# Calculated change in volume per atom and maximum atomic spin moment of point defects in crystals that contain niobium

Given: the change in volume per atom and maximum atomic spin moment of 9 point defects in crystals that contain niobium, as calculated with PBE in VASP.

\begin{tabular}{lrrrr}
\hline
crystal & crystal structure & defect & change in volume (\%) & max. spin moment of an atom (μB) \\
\hline
LaNbO4 & I4\_1/a & Ba-doped, cell of 24 atoms & 3.8 & 0.1 \\
Li2NbBiO6 & R3 & Ti-doped, cell of 40 atoms & -1.1 & 0.1 \\
Na2TaNbO6 & C2 & 25\% Hg & 5.5 & 0.4 \\
TaNbO5 & Pm & N-doped, cell of 28 atoms & 0.6 & 0.5 \\
TaNbVN3 & P3m1 & 16.7\% O & 1.1 & 0.5 \\
NbCo3 & P4/mmm & 8.33\% Pt, −2\% biaxial strain in the (001) plane & 2.4 & 0.6 \\
NbTl3Se4 & I-43m & Mo-doped, cell of 32 atoms & -0.5 & 0.7 \\
Hf2NbRuO8 & Cmm2 & La-doped, cell of 24 atoms & 4.5 & 1.3 \\
Mg2NbAlO6 & R3 & Fe-doped, cell of 40 atoms & 0.2 & 3.5 \\
\hline
\end{tabular}

The maximum atomic spin moment gives no clear guide to the change in volume per atom here. At 5.5 %, the change in volume per atom of Na2TaNbO6 with 25% Hg is the largest. At -1.1 %, that of Ti-doped Li2NbBiO6 is the smallest.